Each row gives the calculated density of states near the Fermi level, density and Fermi velocity of one of 11 crystals that contain aluminium (r2SCAN, the unnamed code).

```
crystal	DOS within 0.2 eV of the Fermi level (states/eV per atom)	density (g/cm³)	mean Fermi velocity (×10⁵ m/s)
AlP (WC type)	0.273	2.89	12.331
AlCuPd2 (I4/mmm)	0.231	9.28	10.333
AlCuPt2 (I4/mmm)	0.229	14.50	10.076
AlSb (NiAs type)	0.311	5.29	8.437
AlAs (rock salt)	0.349	4.65	7.430
AlAs (NiAs type)	0.165	4.68	6.934
AlP (rock salt)	0.285	2.99	6.424
Al2SbAs (P4/mmm)	0.498	4.96	6.086
Al2Co (antifluorite)	0.606	4.24	5.856
AlCuRu2 (Heusler)	1.159	9.37	3.704
AlCoCuRu (P4mm)	0.728	8.49	3.255
```

AlCuPt2 has the highest density in the table, 14.50 g/cm³, and AlP (WC type) the lowest, 2.89 g/cm³. Here Fermi velocity and density vary without a clear connection. Averaged over the 4 crystals that contain copper, the density is 10.41 g/cm³, against 4.24 g/cm³ for the remainder.